We calculated the densities of states near the Fermi level of 9 crystals that contain niobium. The method was LDA. The calculations ran in Quantum ESPRESSO 7.5. The atomic positions and cells had already been relaxed with PBE. The mean atomic mass comes from the formula alone. No calculation was needed for it.

| crystal | structure | mean atomic mass (u) | DOS within 0.2 eV of the Fermi level (states/eV per atom) |
|---|---|---|---|
| Sr2TiNbO6 | P4/mmm | 41.20 | 0.2 |
| ZrTi2Nb2N5 | Imm2 | 44.28 | 0.5 |
| HfNbO4 | Cmmm | 55.90 | 0.5 |
| NbW2 | Fmmm | 153.53 | 0.5 |
| NbSiO4 | Cmmm | 30.83 | 0.2 |
| NbV2Si6 | C2/m | 40.37 | 0.4 |
| Nb3Ge | Pm-3n | 87.84 | 1.4 |
| Ba2NbCoO6 | P4/mmm | 52.25 | 0.3 |
| Nb2Cu3Ag | R-3m | 80.72 | 1.7 |

- 4 crystals in the table contain oxygen. Their mean density of states near the Fermi level is 0.3 states/eV per atom. The mean for the others is 0.9 states/eV per atom.
- As a rule, a higher mean atomic mass goes with a higher density of states near the Fermi level in this table.
- An exception is NbW2. Its mean atomic mass of 153.53 u is higher than the 80.72 u of Nb2Cu3Ag. Its density of states near the Fermi level of 0.5 states/eV per atom is lower than the 1.7 states/eV per atom of Nb2Cu3Ag.